Crystals of two elements: band gap and volume per atom

The table lists the band gap and volume per atom of 9 crystals of two elements, as calculated with PBE+D3(BJ) in the unnamed plane-wave code. Unlike the other values, the mean atomic mass is obtained from the formula alone.

| crystal | structure | mean atomic mass (u) | band gap (eV) | volume per atom (Å³) |
|---|---|---|---|---|
| KCl | rock salt | 37.3 | 5.20 | 30.7 |
| Si3N4 | P6_3/m | 20.0 | 4.33 | 10.4 |
| BN | Fmm2 | 12.4 | 3.66 | 9.1 |
| AlN | P6_3/mmc | 20.5 | 3.44 | 9.7 |
| C3N | P2/m | 12.5 | 1.85 | 5.9 |
| HgF2 | CdI2 type | 79.5 | 1.04 | 15.9 |
| Cs2O | P-3m1 | 93.9 | 0.95 | 34.2 |
| SnSe | I4/mmm | 98.8 | 0.70 | 26.6 |
| ZnCu | CsCl type | 64.5 | 0.00 | 12.3 |

Cs2O has the largest volume per atom of the table, 34.2 Å³, and C3N the smallest, 5.9 Å³. Crystals with a larger volume per atom tend to have a higher mean atomic mass as well. KCl does not follow this tendency. Compared with HgF2, it has the larger volume per atom (30.7 Å³ against 15.9 Å³), but the lower mean atomic mass (37.3 u against 79.5 u).